Calculated values of transverse speed of sound and effective electron mass for 12 crystals of space group P-43m are collected in the table. The calculations used PBE in VASP. Caution: some of these crystals exist only on paper, and calculations like these cannot tell whether all of them can be made.

| crystal | transverse speed of sound (km/s) | electron mass (mₑ) |
|---|---|---|
| LiAg3Cl4 | 1.075 | 0.39 |
| Cu3AgBr4 | 1.353 | 0.13 |
| SrLi3InTe4 | 1.432 | 0.28 |
| ZnCd3Se4 | 1.822 | 0.06 |
| NaLi4Ag3S4 | 2.117 | 0.20 |
| Na3Li4AgS4 | 2.310 | 0.30 |
| Li4Zn3CdAs4 | 2.785 | 0.03 |
| Si3As4 | 3.069 | 0.29 |
| Li4Zn4As3P | 3.128 | 0.06 |
| AlIn3N4 | 3.252 | 0.06 |
| Ti4Co4Sb3As | 3.273 | 2.34 |
| CaMg7Si4 | 4.388 | 0.22 |

Across the table, the transverse speed of sound and the effective electron mass vary without a clear connection. At the top of the range, CaMg7Si4 reaches a transverse speed of sound of 4.388 km/s. At the bottom stands LiAg3Cl4 with 1.075 km/s. The transverse speed of sound hardly separates AlIn3N4 (3.252 km/s) from Ti4Co4Sb3As (3.273 km/s). Their effective electron mass, however, does: 0.06 mₑ for AlIn3N4 and 2.34 mₑ for Ti4Co4Sb3As.